For 8 crystals of space group P3m1 that contain sulfur, the minimum direct gaps are given in the following table. The values were obtained from calculations with LDA in GPAW. Before these calculations, the crystal structures had been relaxed with PBE+D3(BJ). The column of mean atomic mass was not produced by the calculations. It is simply worked out from the formula.

```
crystal,mean atomic mass (u),minimum direct gap (eV)
Al4Se3S,47.11,2.0
Ga3InS4,56.53,1.1
ZrHfSnS6,64.53,1.4
GeSn3Se4S4,72.74,0.4
W2Mo2TeS7,75.97,1.1
Hf4SeS7,84.78,1.2
GaIn3Se3S,85.39,0.3
ZnPbSeS,95.90,0.3
```

If Hf4SeS7 is compared with GaIn3Se3S, almost equal values of mean atomic mass are found, 84.78 u and 85.39 u. The minimum direct gap is clearly different, though: 1.2 eV and 0.3 eV. When the crystals are compared in pairs, the one with the higher mean atomic mass usually has the smaller minimum direct gap. Not all crystals follow the trend, as Hf4SeS7 and GeSn3Se4S4 show. The mean atomic mass is higher for Hf4SeS7 (84.78 u versus 72.74 u), but the minimum direct gap of Hf4SeS7, 1.2 eV, is larger than that of GeSn3Se4S4, 0.4 eV.

These results do not indicate whether each crystal can be made. Some of the crystals have so far been described only on paper.